Computed surface energy and mean nearest-neighbour distance for films with (100) faces

This entry collects 12 films with (100) faces. For each one I list the surface energy and mean nearest-neighbour distance, calculated in SevenNet at the SevenNet-l3i5 level.

```json
[
  {"crystal": "MnCoB2(100)", "crystal structure": "Pmn2_1", "film": "4.5 Å", "surface energy (J/m²)": 2.88, "mean nearest-neighbour distance (Å)": 1.9372},
  {"crystal": "ZrAl3(100)", "crystal structure": "I4/mmm", "film": "6.0 Å", "surface energy (J/m²)": 1.52, "mean nearest-neighbour distance (Å)": 2.8301},
  {"crystal": "TiPd(100)", "crystal structure": "Pmma", "film": "11.5 Å", "surface energy (J/m²)": 1.42, "mean nearest-neighbour distance (Å)": 2.6824},
  {"crystal": "CoNi2Si6(100)", "crystal structure": "I4/mmm", "film": "7.6 Å", "surface energy (J/m²)": 1.27, "mean nearest-neighbour distance (Å)": 2.3194},
  {"crystal": "SnO2(100)", "crystal structure": "rutile", "film": "4.8 Å", "surface energy (J/m²)": 1.08, "mean nearest-neighbour distance (Å)": 2.0318},
  {"crystal": "GeSnO4(100)", "crystal structure": "Cmmm", "film": "12.9 Å", "surface energy (J/m²)": 0.91, "mean nearest-neighbour distance (Å)": 1.9288},
  {"crystal": "ZrHfO4(100)", "crystal structure": "I-4m2", "film": "8.0 Å", "surface energy (J/m²)": 0.89, "mean nearest-neighbour distance (Å)": 2.0094},
  {"crystal": "FeTeS(100)", "crystal structure": "Pmn2_1", "film": "5.4 Å", "surface energy (J/m²)": 0.65, "mean nearest-neighbour distance (Å)": 2.2499},
  {"crystal": "CaCdF4(100)", "crystal structure": "C2/m", "film": "12.5 Å", "surface energy (J/m²)": 0.37, "mean nearest-neighbour distance (Å)": 2.3580},
  {"crystal": "ZnPbPF(100)", "crystal structure": "P4/nmm", "film": "7.9 Å", "surface energy (J/m²)": 0.30, "mean nearest-neighbour distance (Å)": 2.3407},
  {"crystal": "MnCdS2(100)", "crystal structure": "Pmn2_1", "film": "4.1 Å", "surface energy (J/m²)": 0.29, "mean nearest-neighbour distance (Å)": 2.3733},
  {"crystal": "VS2(100)", "crystal structure": "rutile", "film": "17.0 Å", "surface energy (J/m²)": -0.04, "mean nearest-neighbour distance (Å)": 2.2774}
]
```

I get the lowest surface energy for VS2(100) (-0.04 J/m²) and the highest surface energy for MnCoB2(100) (2.88 J/m²). I find no clear relation between the surface energy and the mean nearest-neighbour distance in this table. Mean surface energy: 0.30 J/m² over the 3 crystals that contain sulfur, 1.18 J/m² over all others.